We report the effective electron mass, effective hole mass and band gap of 12 crystals that contain scandium, calculated at the r2SCAN level with VASP. All structures had been relaxed with PBE before these calculations.

| crystal | electron mass (mₑ) | hole mass (mₑ) | band gap (eV) |
|---|---|---|---|
| LuSc2AlO6 (R3) | 1.92 | 2.00 | 4.91 |
| ScInGe2O7 (C2) | 0.38 | 1.60 | 3.35 |
| Sc2SnPbO6 (R3) | 0.81 | 2.89 | 2.73 |
| Sc2GeSnO6 (R3) | 0.83 | 2.26 | 2.45 |
| ScAlInN3 (Imm2) | 0.56 | 0.52 | 2.33 |
| Sc2AlInN4 (P3m1) | 0.31 | 0.83 | 2.32 |
| ScBi3Se2O4 (Amm2) | 0.52 | 0.68 | 1.54 |
| Sc2AlInN4 (Pmmm) | 0.32 | 0.38 | 1.28 |
| ScAl3In2N6 (P3m1) | 0.28 | 0.56 | 1.08 |
| ScInN2 (P4/nmm) | 0.36 | 0.52 | 0.92 |
| ScBN2 (Cm) | 1.01 | 1.05 | 0.91 |
| ScSnSe2I (I-4m2) | 0.22 | 0.29 | 0.87 |

The effective hole mass and the band gap broadly rise together: where the effective hole mass is larger, the band gap is mostly larger. Compare ScBN2 and ScAlInN3: the effective hole mass is larger for ScBN2 (1.05 mₑ against 0.52 mₑ), while the band gap of ScBN2 is smaller (0.91 eV against 2.33 eV). At the two ends of the band gap range sit LuSc2AlO6, with 4.91 eV, and ScSnSe2I, with 0.87 eV.